# The gap between filled and empty levels and maximum shift of a host atom of point defects in crystals that contain magnesium

The table collects calculated gap between filled and empty levels and maximum shift of a host atom for 6 point defects in crystals that contain magnesium. The method was PBE, and the program VASP.

<table>
<tr><th>crystal</th><th>crystal structure</th><th>defect</th><th>gap between filled and empty levels (eV)</th><th>max. shift of a host atom (Å)</th></tr>
<tr><td>MgZn3O4</td><td>P3m1</td><td>O vacancy (site 2 of 4), cell of 31 atoms</td><td>0.9</td><td>0.3</td></tr>
<tr><td>Mg2ZnS3</td><td>Immm</td><td>Mg vacancy, cell of 29 atoms</td><td>0.0</td><td>0.3</td></tr>
<tr><td>Mg2SiGeO6</td><td>Cm</td><td>O vacancy (next to 2 Ge, 1 Mg and 1 Si), cell of 29 atoms</td><td>3.2</td><td>1.1</td></tr>
<tr><td>Mg2Zn3CdO6</td><td>P3m1</td><td>Mg interstitial, cell of 37 atoms</td><td>0.4</td><td>2.4</td></tr>
<tr><td>YbMg2Bi2</td><td>P-3m1</td><td>Mg vacancy, −1.2% biaxial strain in the (0001) plane, cell of 29 atoms</td><td>0.0</td><td>0.2</td></tr>
<tr><td>Rb2Mg2BiSb</td><td>P4mm</td><td>Bi vacancy, cell of 23 atoms</td><td>0.0</td><td>0.1</td></tr>
</table>

On the whole, the gap between filled and empty levels is larger where the maximum shift of a host atom is larger, though the tendency is not without exceptions. Not every pair fits, however. For the Mg interstitial in Mg2Zn3CdO6 and the O vacancy in MgZn3O4 the maximum shift of a host atom is 2.4 Å and 0.3 Å, and the gap between filled and empty levels is 0.4 eV and 0.9 eV, so the larger maximum shift of a host atom here goes with the smaller gap between filled and empty levels. Averaged over the 3 crystals that contain oxygen, the gap between filled and empty levels is 1.5 eV. Over the remaining crystals it is 0.0 eV.